**Crystals of space group P6_3mc: calculated density, minimum direct gap and lattice parameter a**

The following table reports calculated values of the density, minimum direct gap and lattice parameter a for 7 crystals of space group P6_3mc, obtained at the RPBE level in SIESTA 5.4.2.

```
crystal  density (g/cm³)  minimum direct gap (eV)   a (Å)
SnC                  6.3                      0.7  3.6418
Mg2HgS3              3.8                      1.4  4.1771
Cd2HgS3              5.4                      0.7  4.2519
SiC                  3.1                      3.4  3.1127
NaSnP                3.5                      0.8  3.9986
NbGaC2               5.5                      0.8  3.4885
Be2HgS3              4.8                      1.1  3.6642
```

Taken together, the entries show the density falling as the minimum direct gap grows in most cases, so that a larger minimum direct gap mostly goes with a lower density. One pair that goes against it is Be2HgS3 and NaSnP. Although Be2HgS3 has the larger minimum direct gap, 1.1 eV compared with 0.8 eV, its density of 4.8 g/cm³ is higher than the 3.5 g/cm³ of NaSnP. The density spans the range from 3.1 g/cm³ for SiC to 6.3 g/cm³ for SnC.

Volumes calculated with RPBE are usually slightly larger than measured, so the resulting densities tend to be slightly too low.